## Distance to the site's neighbours, change in volume per atom, substitution energy and maximum gap near the Fermi level in a set of bismuth-doped crystals

This table reports calculated distance to the site's neighbours, change in volume per atom, substitution energy and maximum gap near the Fermi level for 18 bismuth-doped crystals. The calculations were made with r2SCAN+rVV10 in the unnamed plane-wave code.

```
crystal     crystal structure                      defect  mean distance to neighbours (Å)  change in volume (%)  substitution energy (eV)  max. gap near the Fermi level (eV)
SnPbTe2                  R-3m  Bi-doped, cell of 28 atoms                             3.16                  -0.5                     1.318                                0.41
SnSb2Te4                 R-3m  Bi-doped, cell of 28 atoms                             3.15                   0.4                     0.670                                0.25
MgPbTeSe                  R3m  Bi-doped, cell of 28 atoms                             3.12                   0.0                     1.539                                0.71
SnPb5Te4S2                 Pm  Bi-doped, cell of 24 atoms                             3.08                  -0.4                     1.198                                0.38
Sb2Te2Se                 R-3m  Bi-doped, cell of 35 atoms                             3.05                   0.5                    -0.361                                0.23
GeSb2Te3S                 R3m  Bi-doped, cell of 28 atoms                             2.99                   2.3                     0.211                                0.31
ScInTe3                Cmc2_1  Bi-doped, cell of 30 atoms                             2.92                  -0.6                     1.942                                0.23
GeSe                     Pnma  Bi-doped, cell of 32 atoms                             2.79                   0.8                     1.847                                0.69
ZnS                       R3m  Bi-doped, cell of 30 atoms                             2.77                   3.6                     3.422                                1.33
Ga2Se3                 I4_1md  Bi-doped, cell of 40 atoms                             2.71                   1.6                     2.310                                1.32
CuInS2                  I-42d  Bi-doped, cell of 32 atoms                             2.69                   1.7                     1.774                                0.58
PdGeS3                   C2/m  Bi-doped, cell of 30 atoms                             2.62                   2.4                     1.696                                0.46
ScTaPb2O6                Pmm2  Bi-doped, cell of 40 atoms                             2.50                  -0.2                     1.826                                2.83
In2Si2O7                 C2/m  Bi-doped, cell of 33 atoms                             2.37                   1.7                     1.426                                3.56
Mg3Zn2O5               I4/mmm  Bi-doped, cell of 50 atoms                             2.31                   5.0                     8.135                                2.18
MnAl2O4                spinel  Bi-doped, cell of 56 atoms                             2.20                   2.5                     6.556                                2.90
ZnGa2O4                spinel  Bi-doped, cell of 28 atoms                             2.20                   6.7                     4.768                                2.10
Ag3SeNO3                  R3c  Bi-doped, cell of 32 atoms                             2.05                   1.4                     1.317                                0.49
```

Among these crystals, the distance to the site's neighbours reaches its maximum of 3.16 Å for Bi-doped SnPbTe2 and its minimum of 2.05 Å for Bi-doped Ag3SeNO3. As a tendency, the distance to the site's neighbours and the maximum gap near the Fermi level run in opposite directions: the crystals whose distance to the site's neighbours is larger mostly have a maximum gap near the Fermi level that is smaller. Compared with Bi-doped Ag3SeNO3, Bi-doped ZnS has a larger distance to the site's neighbours, 2.77 Å against 2.05 Å. Its maximum gap near the Fermi level, however, is larger: 1.33 eV for Bi-doped ZnS and 0.49 eV for Bi-doped Ag3SeNO3. Taking the 6 crystals that contain oxygen as a group, I obtain a mean distance to the site's neighbours of 2.27 Å, against 2.92 Å for all other entries. I treat the defects as neutral and give their energies for exchange of atoms with the pure elements.